### Table of mean nearest-neighbour distance and formation energy for crystals of space group P6_3mc

The table below lists the mean nearest-neighbour distance and formation energy of 9 crystals of space group P6_3mc, calculated with PET-MAD-S 1.6 in UPET. Note on the columns: the mean atomic mass is obtained from the formula, not from the calculations.

```
crystal  mean nearest-neighbour distance (Å)  formation energy (eV/atom)  mean atomic mass (u)
NbC                                    2.123                     -0.1400                  52.5
TaGeC2                                 2.031                      0.2644                  69.4
TaSiC2                                 1.952                     -0.0415                  58.3
MgAuAs                                 2.688                     -0.3930                  98.7
TaSnC2                                 2.100                      0.3645                  80.9
YAgSn                                  2.878                     -0.6837                 105.2
MgS                                    2.451                     -1.6763                  28.2
NaSnP                                  2.715                     -0.4057                  57.6
LiAlPI                                 2.405                     -0.2347                  47.9
```

A larger mean nearest-neighbour distance mostly goes with a lower formation energy in this table. Compare TaSnC2 and TaSiC2: the mean nearest-neighbour distance is 2.100 Å for TaSnC2 and 1.952 Å for TaSiC2, so TaSnC2 has the larger mean nearest-neighbour distance. Its formation energy, however, is higher: 0.3645 eV/atom against -0.0415 eV/atom. Of all entries, YAgSn has the largest mean nearest-neighbour distance (2.878 Å) and TaSiC2 the smallest (1.952 Å).